## Densities of states near the Fermi level for crystals of space group P4mm: calculated values

We computed densities of states near the Fermi level with SCAN in VASP for 9 crystals of space group P4mm, and the table gives the results. Before these calculations, the crystal structures were relaxed with a different method, r2SCAN. The mean atomic mass in the table is not a calculated result: it follows directly from the chemical formula.

```
crystal      DOS within 0.2 eV of the Fermi level (states/eV per atom)  mean atomic mass (u)
MgCdCu2O4                                                        0.226                  41.0
TiTaCo3Ru3                                                       1.106                  88.6
TaAlRhRu                                                         0.538                 103.0
TaCuRhRu                                                         0.428                 112.1
AlAuTeSe                                                         0.225                 107.6
HgSn2Pb2Te5                                                      0.309                 149.0
Ba2VPN4                                                          0.185                  51.6
Ta3W3N4                                                          0.269                 115.0
Hf2TiVN4                                                         0.491                  64.0
```

There is no obvious pattern linking the mean atomic mass to the density of states near the Fermi level in these results.